**Calculated surface energy and mean nearest-neighbour distance for films with (110) faces**

For 15 films with (110) faces, the surface energy and mean nearest-neighbour distance were computed at the PET-OMAD-S level with UPET. The table gives the results.

```
crystal         crystal structure    film  surface energy (J/m²)  mean nearest-neighbour distance (Å)
Ba2InBi(110)                 Amm2   3.6 Å                   0.41                               3.2336
AuPt(110)                  P4/mmm  10.1 Å                   1.63                               2.7674
CuAu2Sn(110)                 P4mm   5.0 Å                   0.61                               2.6773
ZnTe(110)             zinc blende  19.3 Å                   0.32                               2.6076
AlCu(110)                  P4/mmm   9.8 Å                   1.27                               2.5590
TiSiGe(110)                  Fdd2   6.4 Å                   1.79                               2.5550
Al2CuRu(110)               P4/mmm   6.5 Å                   1.84                               2.5376
ZrPtSi(110)          half-Heusler   8.7 Å                   2.08                               2.5277
ZnSe(110)             zinc blende  12.2 Å                   0.39                               2.4032
CuBr(110)             zinc blende  11.9 Å                  -0.04                               2.3640
BaMg2N2(110)                 P2/m   8.0 Å                   0.19                               2.1654
HfTi3N4(110)               P4/mmm   4.3 Å                   1.36                               2.0595
Ba2LiOsO6(110)              Fm-3m   8.6 Å                   0.67                               2.0488
WB(110)                  I4_1/amd   4.4 Å                   2.67                               2.0330
LaTaO4(110)                Cmc2_1  11.4 Å                   0.60                               1.9880
```

Across the table, the mean nearest-neighbour distance and the surface energy vary without a clear connection.